For 11 crystals of three elements, the elastic constant C44, density and elastic constant C11 were calculated with UPET 0.3.1 at the PET-OMAD-S level and are given in the table. Unlike the other columns, the mean atomic mass is not calculated but taken from the formula.

```
crystal	structure	C44 (GPa)	density (g/cm³)	mean atomic mass (u)	C11 (GPa)
Ga5InP6	P3m1	33.8	4.3	54.11	130.4
Al2CuPd	P-3m1	59.1	5.9	55.98	83.0
Ga2HgS4	I-4	31.4	5.0	66.90	56.4
TaNb2N3	R32	189.1	10.6	68.13	528.0
SrRu2P2	I4/mmm	40.6	6.6	70.34	239.1
Ta2Al5Ag	P4/mmm	78.2	7.8	75.58	209.1
ZrHf3N4	Pm-3m	116.0	12.4	85.34	575.9
Hf4CN3	Pm-3m	137.2	13.8	96.00	571.9
LaSb2As3	P-6m2	46.5	6.5	101.20	79.3
NbAl2W5	P-4m2	94.0	14.3	133.26	445.9
Pt2SnBi	P-6m2	37.3	14.0	179.46	159.8
```

The elastic constant C11 ranges from 56.4 GPa for Ga2HgS4 to 575.9 GPa for ZrHf3N4. The elastic constant C11 and the elastic constant C44 tend to increase together: crystals with a higher elastic constant C11 mostly have a higher elastic constant C44. This does not hold for Ga5InP6 and LaSb2As3: Ga5InP6 has the higher elastic constant C11 of the two, 130.4 GPa compared with 79.3 GPa, while its elastic constant C44 of 33.8 GPa is lower than the 46.5 GPa of LaSb2As3. The 3 crystals that contain nitrogen have a mean elastic constant C11 of 558.6 GPa. For the others, the mean is 175.4 GPa.